Table of bulk modulus, longitudinal speed of sound and density for crystals of space group Cm that contain sulfur

MACE-MPA-0 calculations in MACE supply the bulk modulus, longitudinal speed of sound and density for the 12 crystals of space group Cm that contain sulfur of this table.

| crystal | bulk modulus (GPa) | longitudinal speed of sound (km/s) | density (g/cm³) |
|---|---|---|---|
| Tl3AsSe2S | 10 | 1.49 | 6.68 |
| Bi2Sb2Te4SeS | 15 | 2.11 | 6.35 |
| AlGaIn6Te7S | 19 | 2.49 | 5.38 |
| Cd2Bi2S4IBr | 24 | 2.66 | 5.90 |
| Cs2Y2Hg2Se3S3 | 24 | 2.79 | 5.15 |
| Hg3SeS2 | 44 | 2.93 | 7.25 |
| Zn4Hg4Se3S5 | 53 | 3.58 | 6.12 |
| Cu4Hg2GePbSe2S6 | 55 | 3.62 | 5.92 |
| Hf5Se3S | 83 | 3.71 | 10.08 |
| Zn4Cd2Te2SeS3 | 46 | 3.79 | 4.92 |
| AlGa2InS6 | 59 | 5.02 | 3.80 |
| Nb5Se3S | 125 | 5.12 | 7.31 |

The highest longitudinal speed of sound is found for Nb5Se3S and the lowest for Tl3AsSe2S, with 5.12 km/s and 1.49 km/s. A higher bulk modulus mostly goes with a higher longitudinal speed of sound. Compared with Zn4Cd2Te2SeS3, Cu4Hg2GePbSe2S6 has the higher bulk modulus (55 GPa against 46 GPa) and still the lower longitudinal speed of sound (3.62 km/s against 3.79 km/s).